Calculated values of elastic constant C44, elastic constant C33 and mean nearest-neighbour distance for crystals of space group P4/nmm

This table collects our PBEsol results for the elastic constant C44, elastic constant C33 and mean nearest-neighbour distance of 11 crystals of space group P4/nmm. We run all calculations in GPAW 26.7.0.

| crystal | C44 (GPa) | C33 (GPa) | mean nearest-neighbour distance (Å) |
|---|---|---|---|
| KZnBi | 8.19 | 29 | 3.065 |
| KMgAs | 14.08 | 44 | 2.954 |
| NaCuSe | 21.47 | 68 | 2.665 |
| NaCuS | 28.23 | 83 | 2.557 |
| CaMgSi | 37.53 | 93 | 2.856 |
| ZrAg | 78.53 | 166 | 2.875 |
| HfSiS | 97.91 | 263 | 2.577 |
| WSiAs | 99.19 | 316 | 2.558 |
| WSiGe | 180.62 | 442 | 2.601 |
| TaRuN | 144.75 | 463 | 2.115 |
| VRuN | 163.25 | 493 | 2.001 |

Of all entries, WSiGe shows the highest elastic constant C44 (180.62 GPa) and KZnBi the lowest elastic constant C44 (8.19 GPa). Sorting the rows by elastic constant C44 shows that the elastic constant C33 mostly grows along with it, so a higher elastic constant C44 tends to mean a higher elastic constant C33. The tendency does not hold for WSiGe and TaRuN. Although WSiGe has the higher elastic constant C44 of the two, 180.62 GPa against 144.75 GPa, its elastic constant C33 of 442 GPa is lower than the 463 GPa of TaRuN.